## Mean nearest-neighbour distance and formation energy for a set of crystals of three elements: calculated values

This section reports calculated mean nearest-neighbour distance and formation energy for 9 crystals of three elements. All values were obtained with PET-OMat-S+D3(BJ) as implemented in UPET 0.3.1.

```
crystal,structure,mean nearest-neighbour distance (Å),formation energy (eV/atom)
BiSbTe2,P3m1,3.0568,-0.1586
Y4Sb2Te3,P-43m,3.0139,-0.6816
YAlSe3,Imma,2.5839,-1.2251
SrCaH4,P4/nmm,2.4060,-0.6017
Al4SeS3,P-6m2,2.3482,-0.8445
LaPS4,I-4,2.2132,-1.1653
Be3CdS4,P3m1,2.1246,-0.9243
Zr3Si3N8,C2,1.8016,-1.2996
B4AsN3,P-6m2,1.6236,0.2041
```

In this table, the mean nearest-neighbour distance shows no clear dependence on the formation energy. Of the crystals in the table, BiSbTe2 has the largest mean nearest-neighbour distance at 3.0568 Å, and B4AsN3 the smallest at 1.6236 Å.